**Table of shear modulus, band gap and transverse speed of sound for crystals of three elements**

In Quantum ESPRESSO, we ran PBEsol calculations on 13 crystals of three elements. The table holds the resulting shear modulus, band gap and transverse speed of sound.

| crystal | structure | shear modulus (GPa) | band gap (eV) | transverse speed of sound (km/s) |
|---|---|---|---|---|
| AlCoCu | half-Heusler | 11.6 | 0.0 | 1.4 |
| Rb2IF | P4/mmm | 7.0 | 3.9 | 1.4 |
| SrCd2Sb2 | P-3m1 | 18.1 | 0.0 | 1.7 |
| CsRb3Cl4 | Im-3m | 11.3 | 4.9 | 1.8 |
| Cd3SeS2 | I-4m2 | 16.7 | 0.7 | 1.8 |
| MgPb3Se4 | Pm-3m | 31.2 | 0.0 | 2.0 |
| AgPtMo6 | Pm-3 | 84.2 | 0.0 | 2.7 |
| CdNi3C | Pm-3m | 71.5 | 0.0 | 2.8 |
| HfMoN | P3m1 | 128.3 | 0.0 | 3.3 |
| SnNF | half-Heusler | 79.8 | 0.4 | 3.4 |
| Sr6GeO8 | Fm-3m | 57.5 | 1.7 | 3.4 |
| B4AsN3 | P-43m | 236.3 | 0.4 | 7.4 |
| AlB2N3 | I-4m2 | 221.8 | 3.0 | 8.0 |

The highest shear modulus in the table belongs to B4AsN3 and the lowest shear modulus to Rb2IF. If you compare the transverse speed of sound and the shear modulus column, you will see that a higher transverse speed of sound mostly goes with a higher shear modulus. Not every pair fits. Take Sr6GeO8 (transverse speed of sound 3.4 km/s, shear modulus 57.5 GPa) and AgPtMo6 (transverse speed of sound 2.7 km/s, shear modulus 84.2 GPa): Sr6GeO8 has the higher transverse speed of sound, yet its shear modulus is lower. The 4 crystals that contain nitrogen have a mean shear modulus of 166.6 GPa, the others one of 34.3 GPa.